The maximum zone-centre phonon frequency without LO shift, volume per atom, minimum optical phonon frequency and density given below for 13 crystals that contain titanium were obtained from SevenNet-l3i5+D3(BJ) calculations performed with SevenNet.

```
crystal       structure  max. phonon at Γ, no LO shift (cm⁻¹)  volume per atom (Å³)  min. optical phonon at Γ (cm⁻¹)  density (g/cm³)
TiSi4C5             R3m                                   846                 10.74                            67.96             3.40
BaMgTi2O6           R3m                                   815                 12.55                          -171.59             4.68
Mg2TiSnO6          Pmm2                                   814                 13.23                          -120.98             3.91
Ca2ZrTiO6          Amm2                                   790                 13.28                           -64.69             3.94
TiO2               Pbcn                                   790                 10.33                           129.33             4.28
La2Ti2O7         Cmc2_1                                   784                 12.65                            42.36             5.79
HfTiPb2O6        P4/mmm                                   745                 13.27                          -210.31             9.22
KLaTi2O6           Amm2                                   740                 11.98                            48.36             5.12
Ba2Zr2Ti3O12        R-3                                   729                 12.84                            88.07             5.40
Mg2TiSiO6            R3                                   725                  9.57                           230.67             3.83
TiSnPb2O6          Pmm2                                   703                 13.37                           -59.17             8.41
TiZn2PbO6            R3                                   657                 11.41                            97.32             7.01
HfTiCl8              P2                                   416                 25.88                            43.98             3.27
```

The values of minimum optical phonon frequency span the interval between -210.31 cm⁻¹, for HfTiPb2O6, and 230.67 cm⁻¹, for Mg2TiSiO6. There is a general tendency for the volume per atom to decrease as the minimum optical phonon frequency increases. HfTiCl8 and BaMgTi2O6 provide a counterexample. The minimum optical phonon frequency of HfTiCl8 is higher (43.98 cm⁻¹ against -171.59 cm⁻¹), but the volume per atom of HfTiCl8 is larger (25.88 Å³ against 12.55 Å³).

The table follows the usual convention of reporting imaginary phonon frequencies as negative values. A structure with such a frequency is not stable in this form. The calculations say nothing about whether all of these crystals can be made. Some of them have so far been described only on paper.